**Crystals that contain lithium: mean nearest-neighbour distance and density**

We calculated the mean nearest-neighbour distance and density for 8 crystals that contain lithium using PW91 in VASP, and the results are gathered in the table. The mean atomic mass column is derived from the formula and is not a computed property.

\begin{tabular}{lrrrr}
\hline
crystal & structure & mean nearest-neighbour distance (Å) & mean atomic mass (u) & density (g/cm³) \\
\hline
LiMgPt4 & P-6 & 2.76 & 135.3 & 14.688 \\
CaLiPb2 & F-43m & 3.35 & 115.4 & 6.606 \\
Li2TaNbSe6 & R3 & 2.52 & 76.2 & 5.628 \\
CaLiSn2 & F-43m & 3.26 & 71.1 & 4.441 \\
NaLiTaNbO6 & R3 & 1.99 & 40.0 & 5.694 \\
Li2SnF6 & P-31m & 2.02 & 27.4 & 4.039 \\
LiMg & P4/mmm & 2.97 & 15.6 & 1.283 \\
Li2Mg & cubic Laves & 2.93 & 12.7 & 1.058 \\
\hline
\end{tabular}

Crystals with a higher mean atomic mass tend to have a higher density as well, though the trend has exceptions. There are exceptions, Li2TaNbSe6 among them. Its mean atomic mass (76.2 u) is higher than that of NaLiTaNbO6 (40.0 u), while its density (5.628 g/cm³) is lower than that of NaLiTaNbO6 (5.694 g/cm³).